For 7 films with (10-11) faces, we calculated the electron affinity, surface energy and mean nearest-neighbour distance. The calculations used PBEsol and were carried out in the unnamed code.

```
crystal         crystal structure    film  electron affinity (eV)  surface energy (J/m²)  mean nearest-neighbour distance (Å)
CoAs2O6(10-11)              P-31m  12.1 Å                   5.748                    0.9                                1.835
ZnGeO3(10-11)                 R-3  12.4 Å                   5.409                    1.4                                1.851
Ag6TeO6(10-11)                R-3  10.0 Å                   5.320                    0.4                                2.056
TiZnO3(10-11)                 R-3  12.5 Å                   3.894                    1.1                                1.867
MgZn2N2(10-11)              P-3m1  12.8 Å                   3.677                    1.1                                2.062
MgGeO3(10-11)                 R-3  12.3 Å                   3.474                    1.7                                1.870
KSbO3(10-11)                  R-3  18.2 Å                   2.324                    0.7                                2.103
```

Of all the crystals here, KSbO3(10-11) has the largest mean nearest-neighbour distance, at 2.103 Å. CoAs2O6(10-11) has the smallest, at 1.835 Å. In most cases, the crystals with the larger electron affinity show the smaller mean nearest-neighbour distance. Ag6TeO6(10-11) and TiZnO3(10-11) break the pattern. The electron affinity of Ag6TeO6(10-11), 5.320 eV, is larger than the 3.894 eV of TiZnO3(10-11). Even so, its mean nearest-neighbour distance is larger: 2.056 Å against 1.867 Å.